This table gives calculated values of the refractive index and transverse speed of sound for 12 crystals of four elements, obtained with PBEsol in the unnamed code.

| crystal | long-wavelength refractive index | transverse speed of sound (km/s) |
|---|---|---|
| Al2Au2SeS3 (C2) | 2.8 | 1.75 |
| Sr2ZrPdO6 (Fm-3m) | 2.5 | 3.89 |
| ScAl3Ga2N6 (Cm) | 2.4 | 4.49 |
| LaAl2SbO6 (P4/mmm) | 2.6 | 4.43 |
| MgGePN (P3m1) | 2.8 | 3.38 |
| Ba2TiSiO6 (Fm-3m) | 2.4 | 4.41 |
| MgSc2GeO6 (P2_1/c) | 2.1 | 4.43 |
| Mg2SiSnN4 (Pc) | 2.3 | 4.24 |
| SrGa2Ge2O8 (P-3) | 1.7 | 2.65 |
| CsRbPb2I6 (Pmn2_1) | 2.2 | 1.08 |
| Al2GaAg3O6 (C2/m) | 2.5 | 2.97 |
| BaSn2PbO6 (P4/mmm) | 2.3 | 3.32 |

Knowing the refractive index of a crystal in this table does not allow a useful estimate of its transverse speed of sound. The mean refractive index is 2.6 for the 4 crystals that contain aluminium and 2.3 for all others.